Below are work function and net spin moment per atom for 12 films with (11-20) faces. All numbers come from our own PBE calculations in VASP.

| crystal | crystal structure | film | work function (eV) | net moment per atom (μB) |
|---|---|---|---|---|
| CrAgSe2(11-20) | R3m | 5.6 Å | 5.037 | 0.8 |
| CrAgS2(11-20) | R3m | 3.5 Å | 4.823 | 0.8 |
| NiPd(11-20) | R-3m | 4.0 Å | 4.645 | 0.6 |
| Co4Ni2Rh(11-20) | R3m | 6.4 Å | 4.446 | 1.3 |
| Ni(11-20) | hcp | 7.5 Å | 4.433 | 0.7 |
| MnCrTe2(11-20) | P-3m1 | 4.2 Å | 4.432 | 2.0 |
| FeNi(11-20) | WC type | 6.3 Å | 4.254 | 1.8 |
| TiWCN(11-20) | P3m1 | 8.7 Å | 4.246 | 0.1 |
| Ta5V2N7(11-20) | – | 10 Å, V at the surface | 4.054 | 0.2 |
| Cr2W3N5(11-20) | – | 7 Å, Cr at the surface | 4.049 | 0.5 |
| TiIn(11-20) | WC type | 4.6 Å | 3.899 | 0.4 |
| CaEu(11-20) | WC type | 5.8 Å | 2.632 | 3.9 |

We find no clear link between the net spin moment per atom and the work function for these crystals. Among these crystals, CrAgSe2(11-20) shows the largest work function (5.037 eV), while CaEu(11-20) shows the smallest (2.632 eV).